We calculated the band gap, mean nearest-neighbour distance and ionisation energy of 8 films that contain phosphorus with LDA, using VASP, and the results are listed below.

```
crystal            crystal structure    film  band gap (eV)  mean nearest-neighbour distance (Å)  ionisation energy (eV)
In3AsP2(11-20)                  P3m1   4.2 Å           1.56                                2.486                   5.434
Ga2In2As3P(11-20)                R3m  10.2 Å           0.72                                2.440                   5.138
AlIn2As2P(010)                    Cm   4.1 Å           1.64                                2.403                   5.546
AlInAsP(11-20)                   R3m   4.1 Å           1.75                                2.371                   5.712
Al3GaAsP3(11-20)                 R3m   7.8 Å           1.16                                2.333                   5.717
Al2AsP(11-20)                   P3m1   3.9 Å           2.03                                2.315                   6.017
Al5AsP4(11-20)                   R3m   3.9 Å           2.10                                2.294                   6.114
InBP2(11-20)                     R3m   3.6 Å           1.13                                2.022                   5.546
```

Crystals with a larger mean nearest-neighbour distance tend to have a lower ionisation energy, though not in every case. An example that breaks the pattern: Al3GaAsP3(11-20) (mean nearest-neighbour distance 2.333 Å, ionisation energy 5.717 eV) and InBP2(11-20) (mean nearest-neighbour distance 2.022 Å, ionisation energy 5.546 eV). Although the mean nearest-neighbour distance of Al3GaAsP3(11-20) is larger, its ionisation energy is higher. The largest mean nearest-neighbour distance in the table belongs to In3AsP2(11-20) (2.486 Å). The smallest mean nearest-neighbour distance belongs to InBP2(11-20) (2.022 Å).